**Crystals that contain bismuth, calculated densities of states near the Fermi level**

This table gives 9 crystals that contain bismuth with their densities of states near the Fermi level, calculated in Quantum ESPRESSO with PW91. Structures were relaxed beforehand with PBE. The mean atomic mass column comes from the formula, not from the calculations. Whether each crystal can be made is not shown by calculations of this kind, and some are known only on paper.

```
crystal    structure  mean atomic mass (u)  DOS within 0.2 eV of the Fermi level (states/eV per atom)
TaBiS2          R-3m                   114                                                      0.646
Ga3Au3Bi2       Pmm2                   152                                                      0.442
Hg2BiCl          R3m                   161                                                      0.208
SnPbBiP          R3m                   141                                                      0.413
CaIn2BiP      P6_3mc                   102                                                      0.107
PdBi       NiAs type                   158                                                      0.493
ZrInCuBi      P4/nmm                   120                                                      0.437
Cd2BiCl          R3m                   117                                                      0.216
PtBi2           P31m                   204                                                      0.422
```

The highest density of states near the Fermi level belongs to TaBiS2 (0.646 states/eV per atom), the lowest density of states near the Fermi level to CaIn2BiP (0.107 states/eV per atom). In this set, density of states near the Fermi level does not follow mean atomic mass in any clear way. Hg2BiCl and PdBi have nearly equal mean atomic mass (161 u, 158 u) but clearly different density of states near the Fermi level (0.208 states/eV per atom, 0.493 states/eV per atom).